Computed ionisation energy and electron affinity for sheets that contain tin

For 8 sheets that contain tin, ionisation energy and electron affinity were calculated with PBEsol+D3(BJ), using GPAW. The results are tabulated below. All structures were relaxed with PBE+D3(BJ) before these calculations.

| crystal | form | ionisation energy (eV) | electron affinity (eV) |
|---|---|---|---|
| SnS2 | single layer | 6.7 | 5.2 |
| Sn2SeS3 | 2 layers | 6.3 | 5.4 |
| SnSeS | single layer | 6.0 | 5.1 |
| SnSe2 | single layer | 6.0 | 5.3 |
| GeSn2Se6 | 2 layers | 5.8 | 5.6 |
| BaSnF4 | 2 layers | 5.6 | 2.3 |
| GeSnSe4 | 2 layers | 5.6 | 5.5 |
| SnO | 3 layers | 4.2 | 3.8 |

Sorting by electron affinity gives no recognisable pattern in ionisation energy. The 5 crystals that contain selenium have a mean electron affinity of 5.4 eV. The others average 3.8 eV. Electron affinity is largest for GeSn2Se6, at 5.6 eV, and smallest for BaSnF4, at 2.3 eV.